This table covers 6 crystals that contain silver. It shows mean nearest-neighbour distance and density. Each value is a PET-MAD-S 1.6 result from UPET.

\begin{tabular}{lrrr}
\hline
crystal & structure & mean nearest-neighbour distance (Å) & density (g/cm³) \\
\hline
InAgS2 & I-42d & 2.50 & 4.8 \\
AlAgMo2O8 & P2 & 1.86 & 5.7 \\
CuAg5Sn2 & Pmm2 & 2.89 & 9.6 \\
Cu2AgAu & Pmm2 & 2.71 & 12.2 \\
AgAu & P4/mmm & 2.92 & 14.4 \\
AgAu2 & Cmcm & 2.91 & 15.7 \\
\hline
\end{tabular}

Mean nearest-neighbour distance spans from 1.86 Å for AlAgMo2O8 to 2.92 Å for AgAu. So AgAu has the largest mean nearest-neighbour distance and AlAgMo2O8 the smallest mean nearest-neighbour distance. Crystals with a larger mean nearest-neighbour distance mostly have a higher density as well. The trend is not strict.

Take InAgS2 and AlAgMo2O8. InAgS2 has the larger mean nearest-neighbour distance, 2.50 Å against 1.86 Å. But its density is lower, 4.8 g/cm³ against 5.7 g/cm³. Compare CuAg5Sn2 with AgAu2. Their mean nearest-neighbour distance values, 2.89 Å and 2.91 Å, nearly match. Their density values, 9.6 g/cm³ and 15.7 g/cm³, clearly do not.